The mean nearest-neighbour distance and surface energy given below were computed for 14 films that contain arsenic at the MACE-MPA-0 level, with MACE 0.3.16 used for all runs.

| crystal | crystal structure | film | mean nearest-neighbour distance (Å) | surface energy (J/m²) |
|---|---|---|---|---|
| BeGeAs2(11-20) | R3m | 3.8 Å | 2.2951 | 0.61 |
| Al2Ga2AsP3(010) | Cm | 9.8 Å | 2.3572 | 0.67 |
| AlGa2As3(100) | Imm2 | 6.1 Å | 2.4513 | 0.61 |
| LiFeAs(100) | P4/nmm | 3.8 Å | 2.4626 | 1.10 |
| GaAs(11-20) | wurtzite | 8.1 Å | 2.4627 | 0.51 |
| Ga4CdAs4Se(11-20) | R3m | 6.2 Å | 2.4706 | 0.49 |
| WAs(110) | I4_1md | 3.5 Å | 2.4878 | 1.07 |
| PtAs2(10-11) | P-3m1 | 13.1 Å | 2.5001 | 0.38 |
| GaIn2SbAs2(100) | Imm2 | 6.5 Å | 2.5650 | 0.45 |
| NbAs(100) | I4_1md | 8.6 Å | 2.5892 | 2.07 |
| NbAs2(100) | C2/m | 4.0 Å | 2.5918 | 1.03 |
| InAs(10-10) | wurtzite | 14.9 Å | 2.6540 | 0.44 |
| In5Sb2As3(100) | Imm2 | 6.8 Å | 2.6846 | 0.43 |
| BaAgAs(11-20) | P6_3/mmc | 6.8 Å | 2.8448 | 0.69 |

The highest surface energy in the table is found for NbAs(100) (2.07 J/m²), and the lowest surface energy for PtAs2(10-11) (0.38 J/m²). In this set of crystals, mean nearest-neighbour distance and surface energy do not appear to be related in any clear way. The surface energy of WAs(110) (1.07 J/m²) and that of PtAs2(10-11) (0.38 J/m²) differ clearly, even though their mean nearest-neighbour distance is almost the same (2.4878 Å and 2.5001 Å). Averaged over the 3 crystals that contain indium, the surface energy comes to 0.44 J/m², while the other crystals give a mean of 0.84 J/m².